## Volume per atom, density and minimum direct gap for a set of crystals that contain cadmium

This file holds volume per atom, density and minimum direct gap for 8 crystals that contain cadmium. The values come from PBEsol calculations run in VASP. Note on mean atomic mass: it is derived from the formula alone.

```json
[
  {"crystal": "LaScCdO4", "structure": "I4mm", "volume per atom (Å³)": 14.19, "mean atomic mass (u)": 51, "density (g/cm³)": 6.0, "minimum direct gap (eV)": 1.699},
  {"crystal": "MgCd4O5", "structure": "I-4", "volume per atom (Å³)": 15.29, "mean atomic mass (u)": 55, "density (g/cm³)": 6.0, "minimum direct gap (eV)": 0.221},
  {"crystal": "MgCd2P2", "structure": "P-3m1", "volume per atom (Å³)": 20.12, "mean atomic mass (u)": 62, "density (g/cm³)": 5.1, "minimum direct gap (eV)": 0.567},
  {"crystal": "Zn6CdHgS8", "structure": "P3m1", "volume per atom (Å³)": 20.60, "mean atomic mass (u)": 60, "density (g/cm³)": 4.8, "minimum direct gap (eV)": 0.824},
  {"crystal": "Mg2BeCd2HgS6", "structure": "Pm", "volume per atom (Å³)": 22.07, "mean atomic mass (u)": 56, "density (g/cm³)": 4.2, "minimum direct gap (eV)": 1.580},
  {"crystal": "Na2Cd3S4", "structure": "P-43m", "volume per atom (Å³)": 24.63, "mean atomic mass (u)": 57, "density (g/cm³)": 3.8, "minimum direct gap (eV)": 1.347},
  {"crystal": "CdHgPBr", "structure": "Pmm2", "volume per atom (Å³)": 29.17, "mean atomic mass (u)": 106, "density (g/cm³)": 6.0, "minimum direct gap (eV)": 1.075},
  {"crystal": "Cs2CdPbBr6", "structure": "Fm-3m", "volume per atom (Å³)": 36.52, "mean atomic mass (u)": 106, "density (g/cm³)": 4.8, "minimum direct gap (eV)": 2.499}
]
```

In most cases, the mean atomic mass is higher where the volume per atom is larger. This is a tendency, not a rule. Mg2BeCd2HgS6 is an exception. Its volume per atom is larger than that of MgCd2P2 (22.07 Å³ against 20.12 Å³). Yet its mean atomic mass is lower: 56 u against 62 u. Among these crystals, the volume per atom of Cs2CdPbBr6 is largest, at 36.52 Å³. The volume per atom of LaScCdO4 is smallest, at 14.19 Å³.